**Table of minimum optical phonon frequency, density and maximum zone-centre phonon frequency without LO shift for crystals that contain oxygen**

The table lists the minimum optical phonon frequency, density and maximum zone-centre phonon frequency without LO shift of 7 crystals that contain oxygen, which we calculate with MACE-MPA-0+D3(BJ) in MACE. The mean atomic mass does not come from the calculations: it follows from the formula.

| crystal | mean atomic mass (u) | min. optical phonon at Γ (cm⁻¹) | density (g/cm³) | max. phonon at Γ, no LO shift (cm⁻¹) |
|---|---|---|---|---|
| ScZnAlO4 (Imma) | 28.76 | 125 | 4.416 | 671 |
| SiTeO4 (Cmmm) | 36.61 | 35 | 5.534 | 767 |
| CsLuS2O8 (C2/m) | 41.67 | -68 | 3.823 | 1218 |
| ZrHf3O8 (P-43m) | 62.89 | -129 | 9.504 | 709 |
| Sb4S3O3 (C2) | 63.12 | 21 | 4.955 | 575 |
| LuInO3 (R32) | 67.56 | 116 | 8.455 | 592 |
| SnPbBi2O6 (R3) | 83.99 | 75 | 8.808 | 519 |

The maximum zone-centre phonon frequency without LO shift is highest for CsLuS2O8, at 1218 cm⁻¹, and lowest for SnPbBi2O6, at 519 cm⁻¹. We see mean atomic mass and maximum zone-centre phonon frequency without LO shift move in opposite directions in most rows: a crystal with a higher mean atomic mass usually has a lower maximum zone-centre phonon frequency without LO shift. CsLuS2O8 and ScZnAlO4 go against this tendency. The mean atomic mass of CsLuS2O8 is higher (41.67 u against 28.76 u), yet its maximum zone-centre phonon frequency without LO shift is higher (1218 cm⁻¹ against 671 cm⁻¹). Negative values in the phonon table stand for imaginary frequencies. They tell us that this form of the structure is not stable.